# Table: Poisson's ratio and volume per atom for crystals that contain barium

What follows are 16 crystals that contain barium with their Poisson's ratio and volume per atom. Every value comes from our own PET-OMat-S calculations in UPET.

```
crystal                    Poisson's ratio  volume per atom (Å³)
Ba4Zn2Bi2AsP (Cm)                    0.287                  34.7
BaSrSi (half-Heusler)                0.277                  40.1
Ba2Ca2HgPd3O8 (P4/mmm)               0.352                  16.6
BaSrZr2O6 (Fm-3m)                    0.248                  14.9
BaAl9FeNi (P-6m2)                    0.210                  18.2
BaGa2 (P6/mmm)                       0.240                  29.5
BaSrHf2O6 (P4/mmm)                   0.245                  14.5
BaSr3Pb4 (Cm)                        0.289                  39.0
BaCaH4 (Pmn2_1)                      0.243                  15.4
Ba2MnWO6 (Fm-3m)                     0.281                  14.5
BaFeAgAs2 (I-4m2)                    0.302                  23.3
BaGa2Te4 (Cccm)                      0.246                  36.9
BaCrO3 (cubic perovskite)            0.301                  12.6
BaFeHgAs2 (I-4m2)                    0.342                  24.6
Ba3Sr3Zn2N6 (P-6)                    0.261                  21.4
BaMg2PbSb (Pmm2)                     0.297                  30.9
```

In this table, the volume per atom and the Poisson's ratio show no clear relation to each other. Split the table in two: the 3 crystals that contain arsenic average 0.310 in Poisson's ratio, and the rest average 0.268. The highest Poisson's ratio belongs to Ba2Ca2HgPd3O8, with 0.352, and the lowest Poisson's ratio to BaAl9FeNi, with 0.210.